The substitution energy, change in volume per atom and distance to the site's neighbours of point defects in crystals that contain manganese from calculation

The table lists the substitution energy, change in volume per atom and distance to the site's neighbours of 6 point defects in crystals that contain manganese. All values were calculated with MACE-MPA-0 in MACE.

| crystal | crystal structure | defect | substitution energy (eV) | change in volume (%) | mean distance to neighbours (Å) |
|---|---|---|---|---|---|
| MnFe2Si | Heusler | Ru-doped, cell of 32 atoms | 0.02 | 1.6 | 2.47 |
| MnRu2Sb | Heusler | Co-doped, cell of 32 atoms | 0.97 | -0.6 | 2.68 |
| MnCo2Sn | Heusler | Ni-doped, cell of 32 atoms | -0.08 | 0.3 | 2.60 |
| Mn2Co21B6 | Fm-3m | Pd-doped, cell of 29 atoms | 0.54 | 1.8 | 2.55 |
| MnPt3 | Cu3Au type | Cr-doped, cell of 32 atoms | 0.64 | -0.1 | 2.77 |
| Ti2MnCo | Heusler | W-doped, cell of 32 atoms | 0.71 | 0.1 | 2.56 |

In most pairs of crystals, the one with the higher substitution energy has the smaller change in volume per atom. Compare Pd-doped Mn2Co21B6 with Ni-doped MnCo2Sn. Pd-doped Mn2Co21B6 has the higher substitution energy of the two, 0.54 eV against -0.08 eV. Its change in volume per atom is still larger, 1.8 % against 0.3 %. This pair is an exception. Defect charge: neutral. Reference for exchanged atoms: the pure elements.